Each row of the table is one of 12 crystals that contain titanium, and the columns give the density, volume per atom and minimum direct gap. These values were obtained by calculation with PBEsol in Quantum ESPRESSO 7.5.

| crystal | structure | density (g/cm³) | volume per atom (Å³) | minimum direct gap (eV) |
|---|---|---|---|---|
| HfTiO4 | I4_1/amd | 6.7 | 12.044 | 3.6 |
| BaCa2Ti3O9 | Cmmm | 4.8 | 11.761 | 2.1 |
| TiGeO4 | P-4m2 | 5.3 | 9.667 | 2.1 |
| Sr2ZrTiO6 | P4/mcc | 5.3 | 12.754 | 2.7 |
| ZrTiSn2O6 | Fm-3m | 6.1 | 12.898 | 1.7 |
| ZrTiS4 | P-4m2 | 3.9 | 18.782 | 0.3 |
| Ca2TiSnO6 | P4/mmm | 4.7 | 12.196 | 2.5 |
| BaTi2PbO6 | I4mm | 7.0 | 12.671 | 2.0 |
| ZrHfTi2O8 | Amm2 | 6.6 | 10.344 | 2.4 |
| TiCu2HgS4 | I-42m | 5.3 | 19.614 | 0.4 |
| Ti2TlSbO6 | Amm2 | 6.8 | 12.568 | 2.0 |
| ZrHf2TiS8 | I-42m | 5.3 | 19.710 | 0.7 |

Of all the crystals listed, HfTiO4 has the largest minimum direct gap and ZrTiS4 the smallest minimum direct gap, with 3.6 eV and 0.3 eV. Sort the rows by volume per atom and the minimum direct gap mostly drops as you go, so a larger volume per atom usually means a smaller minimum direct gap. Not every pair follows this rule. Sr2ZrTiO6 has a larger volume per atom than BaCa2Ti3O9 (12.754 Å³ against 11.761 Å³), yet its minimum direct gap is larger: 2.7 eV against 2.1 eV. If we take only the crystals that contain sulfur, there are 3 of them, and their mean minimum direct gap is 0.5 eV. The remaining ones come to 2.3 eV.

These calculations do not settle whether all of the crystals can be made. Some of them have so far only been studied on paper.